**Table of electron affinity, minimum direct gap and ionisation energy for films with (11-20) faces**

The table lists electron affinity, minimum direct gap and ionisation energy for 20 films with (11-20) faces, calculated with PBEsol in GPAW.

```
crystal            crystal structure             film  electron affinity (eV)  minimum direct gap (eV)  ionisation energy (eV)
LaCuO2(11-20)                   R-3m            5.7 Å                   1.567                    1.757                     3.3
Ge(11-20)                   P6_3/mmc  8.0 Å, H-capped                   3.256                    1.620                     4.6
Zn3SeS2(11-20)                  P3m1            3.9 Å                   3.290                    2.699                     6.0
GaCuTeS(11-20)                   R3m            4.0 Å                   3.715                    1.778                     5.4
Mg2AsI(11-20)                   P3m1            4.1 Å                   3.768                    1.863                     5.1
HfTeO(11-20)                    P3m1            3.5 Å                   3.863                    2.089                     6.0
Pb2TeSe(11-20)                  R-3m            8.9 Å                   3.877                    0.900                     4.8
AlIn2P3(11-20)                  P3m1            8.1 Å                   4.015                    1.580                     5.4
AlGaInSb3(11-20)                P3m1            8.9 Å                   4.021                    1.084                     4.7
GeS(11-20)                       R3m           16.9 Å                   4.098                    0.639                     4.7
AlGaInP3(11-20)                 P3m1            7.9 Å                   4.118                    1.519                     5.4
MgHgSe2(11-20)                   R3m            6.4 Å                   4.194                    1.437                     5.6
GeSn2Te2Se(11-20)               P3m1            6.4 Å                   4.218                    0.539                     4.5
Hg3Te2S(11-20)                  P3m1            6.7 Å                   4.342                    0.790                     5.1
GaBSbAs(11-20)                   R3m            7.7 Å                   4.344                    0.928                     4.9
ZnHgS2(11-20)                    R3m            7.9 Å                   4.475                    1.413                     5.9
In3SbAs2(11-20)                 P3m1            6.6 Å                   4.542                    0.576                     4.8
BeGeAsP(11-20)                   R3m            7.5 Å                   4.854                    0.744                     5.1
AlCoO3(11-20)                    R-3            9.6 Å                   5.696                    0.234                     5.9
CdSnO3(11-20)                    R-3           11.0 Å                   5.750                    1.126                     6.9
```

Where the electron affinity is larger, the minimum direct gap is mostly smaller. Against the trend, CdSnO3(11-20), although its electron affinity (5.750 eV) is larger than that of GeSn2Te2Se(11-20) (4.218 eV), has a minimum direct gap of 1.126 eV, which is larger than the 0.539 eV of GeSn2Te2Se(11-20). ZnHgS2(11-20) and GeS(11-20) also depart from the tendency. ZnHgS2(11-20) has the larger electron affinity (4.475 eV vs. 4.098 eV) but the larger minimum direct gap (1.413 eV vs. 0.639 eV). HfTeO(11-20) and Pb2TeSe(11-20) have nearly the same electron affinity (3.863 eV and 3.877 eV), but their minimum direct gap differs clearly: 2.089 eV and 0.900 eV. Of all entries, CdSnO3(11-20) has the largest electron affinity, 5.750 eV, and LaCuO2(11-20) the smallest electron affinity, 1.567 eV.